### A table of formation energy and volume per atom for crystals that contain hafnium

For 7 crystals that contain hafnium, the formation energy and volume per atom were calculated with RPBE in SIESTA 5.4.2, and the table gathers the results. One column stands apart: the mean atomic mass follows from the composition, not from the calculations.

```
crystal,structure,formation energy (eV/atom),volume per atom (Å³),mean atomic mass (u)
HfWO4,Pnc2,-2.3630,12.2,71.1
Zr3HfN4,P-3m1,-1.7237,12.3,63.5
Zr4HfN5,Immm,-1.7704,12.3,61.3
Lu2HfSiO7,Cm,-3.2139,14.8,60.8
HfTiCo4Si4,Cmmm,-0.6357,13.4,57.4
KScHf2O6,Amm2,-3.0263,14.4,53.7
LiLaZrHfO6,I-4,-3.0891,13.8,51.2
```

A larger volume per atom generally goes with a lower mean atomic mass here, although individual crystals may not follow it. The rule does not hold for every pair. Lu2HfSiO7 has a larger volume per atom than LiLaZrHfO6 (14.8 Å³ against 13.8 Å³), yet a higher mean atomic mass (60.8 u against 51.2 u). A mean volume per atom of 13.8 Å³ for the 4 crystals that contain oxygen stands against 12.7 Å³ for all the others. Across the table, volumes per atom run from 12.2 Å³ for HfWO4 to 14.8 Å³ for Lu2HfSiO7. Whether every crystal here can actually be made is a question these calculations cannot answer, and some are known only on paper.